## Computed band gaps of crystals that contain zinc

Using PBEsol in GPAW 26.7.0, we calculated the band gaps of 7 crystals that contain zinc, which the table below summarizes. Unlike the other columns, the mean atomic mass is derived from the formula rather than calculated.

```
crystal,mean atomic mass (u),band gap (eV)
ZnCdSe2 (Pmc2_1),84,0.789
Zn3As2S2Cl8 (C2/m),46,2.366
Mg2ZnNiF8 (P-1),27,1.606
ZnCd2Te3 (Cmc2_1),112,0.778
ZnSnTe3 (R3m),113,0.000
ZnBeTe2 (P3m1),82,1.840
ZnAlPdPt (Fmmm),98,0.000
```

Where the mean atomic mass is higher, the band gap is usually smaller. The trend does not hold for Zn3As2S2Cl8 and Mg2ZnNiF8. Although the mean atomic mass of Zn3As2S2Cl8 is higher (46 u compared with 27 u), its band gap is larger, at 2.366 eV against 1.606 eV.